## Point defects in crystals that contain sulfur: change in volume per atom, maximum gap near the Fermi level and distance to the site's neighbours

For 9 point defects in crystals that contain sulfur, the change in volume per atom, maximum gap near the Fermi level and distance to the site's neighbours were calculated at the rVV10 level in the unnamed code. The results are tabulated below.

```
crystal  crystal structure                      defect  change in volume (%)  max. gap near the Fermi level (eV)  mean distance to neighbours (Å)
GaS                   R-3m  Hg-doped, cell of 28 atoms                   0.8                               0.744                           2.6149
SnS2             CdI2 type  Co-doped, cell of 27 atoms                  -5.0                               0.787                           2.3346
ZrS2             CdI2 type  Cd-doped, cell of 27 atoms                  -2.1                               0.858                           2.7270
PdGeS3                C2/m                      25% Pt                   0.2                               0.973                           2.3654
CdSn5S6                 Pm  Ga-doped, cell of 24 atoms                  -2.3                               0.325                           2.6002
Ga4Te3S                 Cm  Si-doped, cell of 32 atoms                  -0.1                               0.392                           2.5728
SiS2             CdI2 type  Sn-doped, cell of 72 atoms                   1.7                               0.837                           2.8915
HfS3                P2_1/m  Te-doped, cell of 32 atoms                   2.5                               0.922                           2.8783
HfS2             CdI2 type  Rh-doped, cell of 27 atoms                  -3.1                               1.064                           2.4846
```

In most cases, the crystals with the larger change in volume per atom also showed the larger distance to the site's neighbours. PdGeS3 with 25% Pt and Ga-doped CdSn5S6 went against this trend. PdGeS3 with 25% Pt had the larger change in volume per atom of the two (0.2 % against -2.3 %), yet its distance to the site's neighbours was smaller: 2.3654 Å against 2.6002 Å. Te-doped HfS3 came out with the largest change in volume per atom, 2.5 %. At the other end, Co-doped SnS2 gave -5.0 %.